Worked example: ionisation energy, electron affinity and band gap of sheets that contain phosphorus

Below you will find 6 sheets that contain phosphorus, together with their ionisation energy, electron affinity and band gap. These numbers were calculated using VASP and HSE03. The crystal structures used here had already been relaxed with PBEsol, which is a different method.

| crystal | ionisation energy (eV) | electron affinity (eV) | band gap (eV) |
|---|---|---|---|
| CrPS4 | 6.44 | 4.516 | 1.9 |
| CoPS4 | 6.40 | 4.457 | 1.9 |
| SiGe10P12C | 6.04 | 4.213 | 1.8 |
| SiGe5P6 | 5.99 | 3.657 | 2.3 |
| ZrHfP2ICl | 5.90 | 4.305 | 1.6 |
| Ga3P2N | 5.21 | 3.150 | 2.1 |

The highest ionisation energy in this table is that of CrPS4, 6.44 eV, while the lowest is that of Ga3P2N, 5.21 eV. As a rule, crystals with a higher ionisation energy also have a larger electron affinity, though there are exceptions. Not every pair follows this. The electron affinity of SiGe10P12C (4.213 eV) is smaller than that of ZrHfP2ICl (4.305 eV), even though SiGe10P12C has a higher ionisation energy, 6.04 eV against 5.90 eV.